Below are calculated minimum direct gap, effective electron mass and volume per atom for 12 crystals that contain germanium. The calculations used PBEsol and ran in VASP 6.6.1. One caution applies. Some of these crystals exist only on paper, and calculations like these do not reveal which ones can be made.

```
crystal             minimum direct gap (eV)  electron mass (mₑ)  volume per atom (Å³)
La2TiGeO7 (Cmc2_1)                    2.732                2.83                12.242
ZrHf2GeO8 (P2)                        3.826                1.05                13.058
Zn2CdGeO4 (Pm)                        1.723                0.83                12.851
YGe3H3O6 (R3m)                        2.095                0.78                14.043
ZrSi2GeO8 (Cm)                        4.255                0.54                10.498
Sc2GeSnO7 (Cm)                        3.578                0.50                13.321
CaCu2GeTe4 (I-42m)                    0.670                0.45                29.577
HfSi2GeO8 (Cmm2)                      2.629                0.43                 9.349
Si9Ge (I-4m2)                         0.403                0.26                20.299
ZrHfGe2O8 (Amm2)                      1.084                0.25                10.467
ZnGeO3 (R3c)                          1.661                0.22                 9.581
Ag2GeS3 (Cc)                          0.322                0.09                21.475
```

At the top for minimum direct gap stands ZrSi2GeO8, with 4.255 eV. At the bottom stands Ag2GeS3, with 0.322 eV. As a rule, the effective electron mass goes up with the minimum direct gap. It is a tendency, not a law. The tendency does not hold for ZrSi2GeO8 and La2TiGeO7. With 4.255 eV against 2.732 eV, ZrSi2GeO8 has the larger minimum direct gap, but with 0.54 mₑ against 2.83 mₑ, its effective electron mass is smaller. Group the crystals by whether they contain oxygen. The 9 that do have a mean minimum direct gap of 2.620 eV. The others have 0.465 eV.